## The surface energy, mean nearest-neighbour distance and work function of films with (100) faces

For 10 films with (100) faces, the surface energy, mean nearest-neighbour distance and work function were calculated with PBEsol using CP2K, and the results are collected in the table below.

\begin{tabular}{lrrrrr}
\hline
crystal & crystal structure & film & surface energy (J/m²) & mean nearest-neighbour distance (Å) & work function (eV) \\
\hline
RuO2(100) & P4\_2/mnm & 8.9 Å & 1.70 & 1.9225 & 5.82 \\
RuB2(100) & Pmmn & 5.7 Å & 2.92 & 1.8566 & 5.33 \\
Al3In(100) & I4/mmm & 6.3 Å & 0.78 & 2.9460 & 4.39 \\
CuPd3(100) & I4/mmm & 7.6 Å & 1.93 & 2.6514 & 5.04 \\
LaNi2Ge2(100) & I4/mmm & 4.2 Å & 1.40 & 2.4396 & 3.76 \\
Pd2SiGe(100) & Pmn2\_1 & 5.2 Å & 1.40 & 2.4246 & 4.61 \\
NiCuAgSn(100) & Pmn2\_1 & 6.5 Å & 1.16 & 2.5936 & 4.51 \\
PtIrGe2(100) & Pmn2\_1 & 5.5 Å & 1.76 & 2.4710 & 4.79 \\
Al5Ag(100) & C2/m & 14.1 Å & 0.94 & 2.8295 & 4.07 \\
La2InNi2(100) & P4/mbm & 3.8 Å & 1.12 & 2.5369 & 2.41 \\
\hline
\end{tabular}

Of the crystals in the table, RuO2(100) has the largest work function (5.82 eV) and La2InNi2(100) the smallest (2.41 eV). The work function and the surface energy tend to increase together: crystals with a larger work function mostly show a higher surface energy. The tendency does not hold for RuO2(100) and CuPd3(100). The work function is 5.82 eV for RuO2(100) and 5.04 eV for CuPd3(100), but the surface energy of RuO2(100), 1.70 J/m², is lower than the 1.93 J/m² of CuPd3(100). A mean work function of 3.56 eV is found for the 3 crystals that contain nickel, compared with 4.86 eV for the rest of the table.